We consider 7 crystals of space group P4mm that contain fluorine. Their band gap and formation energy were computed in VASP at the PBE level and are listed below. The mean atomic mass depends only on the formula. It is therefore not an outcome of the calculations.

| crystal | mean atomic mass (u) | band gap (eV) | formation energy (eV/atom) |
|---|---|---|---|
| Ba2Hf2N3F3 | 73.1 | 0.0 | -2.18 |
| Pb2BrClF2 | 94.6 | 3.0 | -1.76 |
| BaSrZn2N2F2 | 52.7 | 1.3 | -1.50 |
| CsRbClF | 68.2 | 4.8 | -2.27 |
| Ba2Cd2BiAsF2 | 102.7 | 0.5 | -1.78 |
| Ba2Zr2N3F3 | 55.6 | 0.0 | -2.16 |
| CsTlBrF | 109.0 | 2.8 | -1.77 |

The table gives no sign of a clear link between the mean atomic mass and the band gap.